### Values of density, mean nearest-neighbour distance and formation energy for crystals of four elements

Calculations with LDA in SIESTA 5.4.2 yield the density, mean nearest-neighbour distance and formation energy of the 6 crystals of four elements in the table. Unlike the other columns, the mean atomic mass is fixed by the formula alone. Some of these crystals exist only on paper, and calculations of this kind cannot show whether all of them can be made.

| crystal | structure | density (g/cm³) | mean atomic mass (u) | mean nearest-neighbour distance (Å) | formation energy (eV/atom) |
|---|---|---|---|---|---|
| InSnBiTe4 | R3m | 7.249 | 136.1 | 3.033 | −0.26 |
| TiAg4Se2S2 | P-42_1m | 6.084 | 77.9 | 2.419 | −0.43 |
| In2AgAuS4 | I-4 | 5.898 | 82.8 | 2.472 | −0.46 |
| Ti4MoC2N3 | R3m | 6.194 | 35.3 | 2.101 | −1.63 |
| TiIr2WO8 | Cmm2 | 9.791 | 62.0 | 1.913 | −2.23 |
| Sr2HfRuO6 | P4/mbm | 7.487 | 55.1 | 2.094 | −3.18 |

At the extremes of formation energy stand InSnBiTe4 with −0.26 eV/atom and Sr2HfRuO6 with −3.18 eV/atom. The formation energy and the mean nearest-neighbour distance tend to increase together across the table. The tendency does not hold for TiAg4Se2S2 and In2AgAuS4: the formation energy of TiAg4Se2S2 is higher (−0.43 eV/atom against −0.46 eV/atom), but its mean nearest-neighbour distance, 2.419 Å, is smaller than that of In2AgAuS4, 2.472 Å.